**Crystals that contain oxygen: net spin moment per atom outside the frozen 4f shells and band gap on the k-point mesh**

Calculated with r2SCAN in VASP, the net spin moment per atom outside the frozen 4f shells and band gap on the k-point mesh of 6 crystals that contain oxygen are listed here. Relaxation of the structures was done earlier, with PBE+U. Zero stands for any gap under 0.1 eV.

```json
[
  {"crystal": "Tm2V2O7", "structure": "Fd-3m", "net moment per atom, without frozen 4f (μB)": 0.18, "gap on the k-point mesh (eV)": 0.0},
  {"crystal": "CaHoMn2O6", "structure": "Pmn2_1", "net moment per atom, without frozen 4f (μB)": 0.70, "gap on the k-point mesh (eV)": 0.0},
  {"crystal": "Tb2VFeO6", "structure": "P2_1/c", "net moment per atom, without frozen 4f (μB)": 0.30, "gap on the k-point mesh (eV)": 0.2},
  {"crystal": "CaNdCoO4", "structure": "Cmcm", "net moment per atom, without frozen 4f (μB)": 0.00, "gap on the k-point mesh (eV)": 0.3},
  {"crystal": "PrNbVO6", "structure": "C2", "net moment per atom, without frozen 4f (μB)": 0.11, "gap on the k-point mesh (eV)": 0.9},
  {"crystal": "PrFeO3", "structure": "Pnma", "net moment per atom, without frozen 4f (μB)": 0.00, "gap on the k-point mesh (eV)": 1.8}
]
```

Where the band gap on the k-point mesh is larger, the net spin moment per atom outside the frozen 4f shells is mostly smaller. Tb2VFeO6 and Tm2V2O7 go against this tendency. The band gap on the k-point mesh of Tb2VFeO6 is 0.2 eV and that of Tm2V2O7 is 0.0 eV, but the net spin moment per atom outside the frozen 4f shells of Tb2VFeO6, 0.30 μB, is larger than that of Tm2V2O7, 0.18 μB.